Maximum atomic spin moment and density of states near the Fermi level of crystals that contain cobalt: calculated values

The following table gives calculated values of the maximum atomic spin moment and density of states near the Fermi level for 8 crystals that contain cobalt. All calculations were carried out with WC in SIESTA.

<table>
<tr><th>crystal</th><th>structure</th><th>max. spin moment of an atom (μB)</th><th>DOS within 0.2 eV of the Fermi level (states/eV per atom)</th></tr>
<tr><td>TiCo3</td><td>Cu3Au type</td><td>0.4</td><td>1.36</td></tr>
<tr><td>Co3SnC</td><td>Pm-3m</td><td>0.5</td><td>0.81</td></tr>
<tr><td>Li2HfCoP2</td><td>P-4m2</td><td>0.7</td><td>0.39</td></tr>
<tr><td>FeCoB2</td><td>Pmc2_1</td><td>1.1</td><td>0.56</td></tr>
<tr><td>Co2Ni3PdRu2</td><td>Pmm2</td><td>1.5</td><td>1.55</td></tr>
<tr><td>FeCo</td><td>Cmme</td><td>2.5</td><td>1.05</td></tr>
<tr><td>FeCoNiPd</td><td>P2/m</td><td>2.9</td><td>0.91</td></tr>
<tr><td>Fe2Co2Ni3Pd</td><td>Pmm2</td><td>3.0</td><td>0.73</td></tr>
</table>

The largest maximum atomic spin moment in the table was that of Fe2Co2Ni3Pd, 3.0 μB, and the smallest was that of TiCo3, 0.4 μB. Between the density of states near the Fermi level and the maximum atomic spin moment, no clear relation could be made out for these crystals. Crystals that contain iron, of which there were 4, had a mean maximum atomic spin moment of 2.4 μB, compared with 0.8 μB for all others.

These calculations said nothing about whether all the crystals could actually be made, and several existed only on paper.